**Formation energy and elastic constant C44 for crystals of three elements: calculated values**

We computed formation energy and elastic constant C44 with PET-OMat-S in UPET for 11 crystals of three elements, and the table gives the results.

| crystal | structure | formation energy (eV/atom) | C44 (GPa) |
|---|---|---|---|
| FeCoNi2 | F-43m | 0.0286 | 147 |
| Mn3FeNi4 | P4/mmm | -0.0332 | 101 |
| Mn3Fe2Ni5 | P4/mmm | -0.0175 | 92 |
| Al5FeCu4 | P4/mmm | -0.2380 | 75 |
| V2FeAu | P4/mmm | 0.0166 | 63 |
| GaIn2P3 | I-4m2 | -0.2749 | 47 |
| Cu2BiSb | P-6m2 | 0.0801 | 26 |
| Ca3AsBr3 | Pm-3m | -1.8713 | 18 |
| Sc2FeSe4 | spinel | -1.1932 | 15 |
| RbGeBr3 | cubic perovskite | -1.1964 | 7 |
| Ca2PH | P3m1 | -0.8308 | 4 |

The highest formation energy in the table belongs to Cu2BiSb (0.0801 eV/atom), the lowest to Ca3AsBr3 (-1.8713 eV/atom). There is a clear tendency in the table for a higher elastic constant C44 to come with a higher formation energy. The tendency does not hold for Mn3FeNi4 and Cu2BiSb. The elastic constant C44 is 101 GPa for Mn3FeNi4 and 26 GPa for Cu2BiSb, while the formation energy is -0.0332 eV/atom and 0.0801 eV/atom respectively, so the formation energy of Mn3FeNi4 is lower. Averaged over the 3 crystals that contain nickel, the formation energy is -0.0074 eV/atom, compared with -0.6885 eV/atom for the rest.